Below are volume per atom, minimum direct gap and effective electron mass of 10 crystals of space group I-4, all computed with PBEsol in VASP 6.6.1.

| crystal | volume per atom (Å³) | minimum direct gap (eV) | electron mass (mₑ) |
|---|---|---|---|
| ZnAg2SiTe4 | 28.97 | 0.590 | 0.07 |
| BiAsO4 | 23.68 | 3.347 | 1.32 |
| LiAgB2Te4 | 23.12 | 1.341 | 0.73 |
| MgCuAgSiSe4 | 23.03 | 0.666 | 0.11 |
| ZnAgPS4 | 21.37 | 2.382 | 0.36 |
| CdCuAgSiS4 | 20.05 | 0.905 | 0.17 |
| KH2N | 19.21 | 1.860 | 0.57 |
| BaW2PbO8 | 15.74 | 3.824 | 1.14 |
| LiGePO4 | 13.48 | 3.009 | 3.93 |
| YAlAg2H8 | 9.83 | 0.823 | 0.34 |

The largest minimum direct gap belongs to BaW2PbO8 (3.824 eV), the smallest to ZnAg2SiTe4 (0.590 eV). Crystals with a larger minimum direct gap mostly have a larger effective electron mass as well.

Compare ZnAgPS4 with LiAgB2Te4. With 2.382 eV, ZnAgPS4 has the larger minimum direct gap (against 1.341 eV), yet its effective electron mass of 0.36 mₑ is smaller than the 0.73 mₑ of LiAgB2Te4. For the 3 crystals that contain oxygen, the mean minimum direct gap comes to 3.393 eV. The remaining crystals give 1.224 eV.

These calculations do not show whether all of these crystals can be made. Some exist only on paper.